Effective electron mass, volume per atom and density calculated for crystals of four elements

We calculated the effective electron mass, volume per atom and density of 12 crystals of four elements with r2SCAN+rVV10, using VASP, and collect the results in the table below. The mean atomic mass listed in the table is not a calculated quantity but follows directly from the chemical formula.

```
crystal,electron mass (mₑ),mean atomic mass (u),volume per atom (Å³),density (g/cm³)
SiPbTeC (R3m),0.277,93.72,26.6,5.84
PtSn3SeS7 (P3m1),0.492,71.22,22.5,5.26
Y3Sc2Ga3N8 (Cm),0.668,42.37,12.7,5.56
Mg2SiGeO6 (R3),0.428,24.53,9.2,4.44
Ge3SnTeSe3 (Pm),0.494,87.64,25.9,5.61
BaAl2B2O7 (R32),0.542,27.08,14.8,3.04
Hf2GeSnO8 (Immm),0.365,56.36,11.5,8.13
ZrSn2Se3S3 (Cm),0.751,73.53,24.9,4.91
WMoSe2S2 (Cm),0.580,83.64,19.5,7.14
LaHfNO2 (Pmma),0.543,72.68,13.9,8.68
BaSrZr2O6 (P4/mmm),0.509,50.34,14.5,5.77
Ba2HfTiO6 (P4/mmm),0.705,59.70,13.6,7.28
```

The effective electron mass does not follow the volume per atom in any clear way across the table. Of all entries, the effective electron mass is largest for ZrSn2Se3S3, at 0.751 mₑ, and smallest for SiPbTeC, at 0.277 mₑ.